Results for crystals that contain tellurium: formation energies

Using SIESTA 5.4.2 at the PBEsol level, we calculated the formation energies of 18 crystals that contain tellurium. The table summarizes the results. Unlike the other columns, the mean atomic mass comes directly from the formula, not from the calculations.

| crystal | structure | formation energy (eV/atom) | mean atomic mass (u) |
|---|---|---|---|
| BiTe | rock salt | −0.081 | 168.29 |
| PbTe | rock salt | −0.401 | 167.40 |
| Bi2Sb2Te5Se | Cm | −0.193 | 137.85 |
| SnPbTeSe | Pm | −0.429 | 133.12 |
| Zn2Hg3Te4Se | Cm | −0.181 | 132.19 |
| Pb5TeS4 | I-4m2 | −0.296 | 129.18 |
| MnHgTe2 | R3m | 0.011 | 127.68 |
| MgPb2TeSe2 | Immm | −0.697 | 120.71 |
| PdPtTe2Se2 | P3m1 | −0.285 | 119.11 |
| GaIn4Te5 | C2/m | −0.290 | 116.70 |
| Zn3HgTe4 | P-43m | −0.238 | 113.39 |
| ScNbGe2Te8 | Cm | −0.408 | 108.66 |
| GeSn2Te2Se | P3m1 | −0.292 | 107.37 |
| TaSnTe2S2 | Imm2 | −0.475 | 103.16 |
| Cd4TeSe3 | Pm-3m | −0.430 | 101.77 |
| Ni3Te4 | C2/m | −0.104 | 98.07 |
| ZnFeTe2 | P-3m1 | 0.067 | 94.11 |
| TiTeSe | P3m1 | −0.963 | 84.81 |

The formation energy spans from −0.963 eV/atom for TiTeSe to 0.067 eV/atom for ZnFeTe2. No consistent trend connects the formation energy with the mean atomic mass here. Crystals that contain zinc, 3 in number, average −0.117 eV/atom in formation energy, while the rest average −0.356 eV/atom.